Calculations with MACE-MPA-0 in MACE 0.3.16 provided the substitution energy, distance to the site's neighbours and change in volume per atom of the 18 gallium-doped crystals listed here.

```
crystal     crystal structure                      defect  substitution energy (eV)  mean distance to neighbours (Å)  change in volume (%)
Fe5SiB2                I4/mcm  Ga-doped, cell of 32 atoms                     1.044                           2.4292                  1.46
Al2O3                     R3m  Ga-doped, cell of 35 atoms                     3.282                           1.9013                  1.15
AlInP2                  P-4m2  Ga-doped, cell of 32 atoms                     0.473                           2.4170                  0.17
SiGe6                      Cm  Ga-doped, cell of 28 atoms                     0.145                           2.4425                  0.04
TaNb3Al12                P2/m  Ga-doped, cell of 32 atoms                     0.137                           2.8003                 −0.05
Zr10Al3Sb3              P-62m  Ga-doped, cell of 32 atoms                    −0.387                           3.0423                 −0.20
CoIr2Si6                P-3m1  Ga-doped, cell of 36 atoms                     0.041                           2.7264                  0.28
KHgAs                P6_3/mmc  Ga-doped, cell of 24 atoms                     0.070                           2.5286                 −1.12
Al3BiSbAs                P3m1  Ga-doped, cell of 24 atoms                     0.023                           2.6159                  0.02
Ba2TiSnO6               Fm-3m  Ga-doped, cell of 40 atoms                     0.703                           2.0837                 −1.07
Si3GeO8                    P1  Ga-doped, cell of 24 atoms                     4.528                           1.8326                  3.55
AlAs              zinc blende  Ga-doped, cell of 54 atoms                     0.267                           2.4916                  0.06
FeCoPd2                  Pmmm  Ga-doped, cell of 32 atoms                    −1.004                           2.7209                  0.29
VB2                    P6/mmm  Ga-doped, cell of 24 atoms                     3.680                           1.9186                  4.73
Ge                    diamond  Ga-doped, cell of 32 atoms                     0.049                           2.4610                  0.01
SiGe4                     R3m  Ga-doped, cell of 30 atoms                     0.172                           2.4553                  0.13
Mg3Zn2O5                 R-3m  Ga-doped, cell of 40 atoms                     0.575                           2.0751                  0.70
ZnHgTeSe                  R3m  Ga-doped, cell of 28 atoms                     0.490                           2.8667                  1.73
```

In this set, Ga-doped FeCoPd2 has the lowest substitution energy, −1.004 eV, and Ga-doped Si3GeO8 the highest, 4.528 eV. Crystals with a larger distance to the site's neighbours mostly have a lower substitution energy.

Ga-doped ZnHgTeSe does not follow this tendency: its distance to the site's neighbours is larger than that of Ga-doped Ge (2.8667 Å compared with 2.4610 Å), yet its substitution energy is higher (0.490 eV compared with 0.049 eV). A mean substitution energy of 2.272 eV is found for the 4 crystals that contain oxygen, against 0.371 eV for the remaining ones. Only neutral defects are considered, and their energies assume exchange of atoms with the pure elements.